Below are the electron affinity, minimum direct gap and ionisation energy for 10 single layers. All values were calculated with rSCAN using GPAW. The crystal structures were relaxed beforehand with r2SCAN+D3(BJ), a different method from the one used for these values.

| crystal | electron affinity (eV) | minimum direct gap (eV) | ionisation energy (eV) |
|---|---|---|---|
| Hf3Se5S | 4.992 | 1.857 | 6.050 |
| BiClO | 4.574 | 3.959 | 7.741 |
| GaSe | 3.564 | 2.653 | 6.121 |
| MoS2 | 4.467 | 1.777 | 6.203 |
| GaTe | 3.750 | 2.330 | 5.569 |
| SiS2 | 3.850 | 2.614 | 5.908 |
| Bi2Se3 | 5.025 | 1.537 | 6.221 |
| YCl3 | 3.283 | 5.518 | 8.802 |
| AlCl3 | 2.064 | 6.265 | 8.329 |
| ZrHfSe4 | 5.101 | 0.887 | 5.975 |

The electron affinity ranges from 2.064 eV for AlCl3 to 5.101 eV for ZrHfSe4. In most cases, a crystal with a larger minimum direct gap has a smaller electron affinity. The tendency does not hold for BiClO and GaTe: BiClO has the larger minimum direct gap, 3.959 eV against 2.330 eV, but a larger electron affinity, 4.574 eV against 3.750 eV. A mean electron affinity of 3.307 eV is found for the 3 crystals that contain chlorine, and one of 4.393 eV for the others.